Crystals that contain barium: maximum atomic spin moments

For this exercise we computed the maximum atomic spin moments of 8 crystals that contain barium with MS2, using VASP 6.6.1, and collected the results in the following table. Unlike the other columns, the mean atomic mass was not calculated but simply follows from the formula of each crystal.

\begin{tabular}{lrr}
\hline
crystal & mean atomic mass (u) & max. spin moment of an atom (μB) \\
\hline
BaCrO3 (cubic perovskite) & 47.5 & 2.0 \\
BaFeO3 (cubic perovskite) & 48.2 & 3.0 \\
BaSr2Ru3O9 (Cmmm) & 50.7 & 1.3 \\
Ba2MnMoO6 (Fm-3m) & 52.2 & 4.4 \\
Ba2MnTeO6 (Fm-3m) & 55.3 & 4.5 \\
Ba2NbRuO6 (P4/mmm) & 56.5 & 0.8 \\
BaRuO3 (cubic perovskite) & 57.3 & 1.3 \\
Ba2MnWO6 (Fm-3m) & 60.9 & 4.5 \\
\hline
\end{tabular}

A mean maximum atomic spin moment of 4.5 μB is found for the 3 crystals that contain manganese, against 1.7 μB for all the others. The maximum atomic spin moment and the mean atomic mass do not appear to be related in any clear way for these crystals.